### Crystals of space group F-43m: minimum optical phonon frequency, formation energy, volume per atom and maximum zone-centre phonon frequency without LO shift

What follows is a table of minimum optical phonon frequency, formation energy, volume per atom and maximum zone-centre phonon frequency without LO shift for 12 crystals of space group F-43m, computed with SevenNet-0 in SevenNet.

<table>
<tr><th>crystal</th><th>min. optical phonon at Γ (cm⁻¹)</th><th>formation energy (eV/atom)</th><th>volume per atom (Å³)</th><th>max. phonon at Γ, no LO shift (cm⁻¹)</th></tr>
<tr><td>MgAl4CdO8</td><td>148.85</td><td>-2.72</td><td>10.3</td><td>815.73</td></tr>
<tr><td>AlNiCuAg</td><td>133.95</td><td>-0.16</td><td>13.6</td><td>226.89</td></tr>
<tr><td>AlCuAgRh</td><td>132.50</td><td>-0.27</td><td>14.5</td><td>228.73</td></tr>
<tr><td>Sc4ZnCdO8</td><td>120.30</td><td>-2.90</td><td>12.9</td><td>627.83</td></tr>
<tr><td>TiCu2Au</td><td>65.03</td><td>-0.17</td><td>14.6</td><td>167.74</td></tr>
<tr><td>TiNbCo4</td><td>62.17</td><td>-0.26</td><td>12.5</td><td>357.69</td></tr>
<tr><td>BaSrTiNbO6</td><td>46.34</td><td>-2.98</td><td>13.4</td><td>643.90</td></tr>
<tr><td>MgAu4Sn</td><td>-36.58</td><td>-0.19</td><td>20.6</td><td>201.84</td></tr>
<tr><td>CsLaTiNbO6</td><td>-171.69</td><td>-2.71</td><td>13.5</td><td>674.14</td></tr>
<tr><td>HfRuSnPbO6</td><td>-194.97</td><td>-1.70</td><td>13.3</td><td>779.92</td></tr>
<tr><td>BaMgCdTeO6</td><td>-210.12</td><td>-1.79</td><td>13.1</td><td>738.59</td></tr>
<tr><td>NaLaHfPbO6</td><td>-245.01</td><td>-2.32</td><td>14.5</td><td>837.80</td></tr>
</table>

The formation energy is highest for AlNiCuAg (-0.16 eV/atom) and lowest for BaSrTiNbO6 (-2.98 eV/atom). The maximum zone-centre phonon frequency without LO shift and the formation energy mostly move in opposite directions here, with a higher maximum zone-centre phonon frequency without LO shift usually meaning a lower formation energy. Compare HfRuSnPbO6 with Sc4ZnCdO8: the maximum zone-centre phonon frequency without LO shift is 779.92 cm⁻¹ for HfRuSnPbO6 and 627.83 cm⁻¹ for Sc4ZnCdO8, so HfRuSnPbO6 has the higher maximum zone-centre phonon frequency without LO shift. Even so, its formation energy of -1.70 eV/atom is higher than the -2.90 eV/atom of Sc4ZnCdO8. A further case is NaLaHfPbO6 compared with BaSrTiNbO6. Its maximum zone-centre phonon frequency without LO shift is higher, 837.80 cm⁻¹ rather than 643.90 cm⁻¹, while its formation energy is higher, -2.32 eV/atom rather than -2.98 eV/atom. Among the 7 crystals that contain oxygen, the formation energy averages -2.45 eV/atom, while the other crystals average -0.21 eV/atom. Before you use these phonon frequencies, keep in mind that any negative value stands for an imaginary frequency. Such a frequency shows that the structure given here is not stable. Calculations of this sort don't establish that each crystal can be made, and some of them exist only on paper.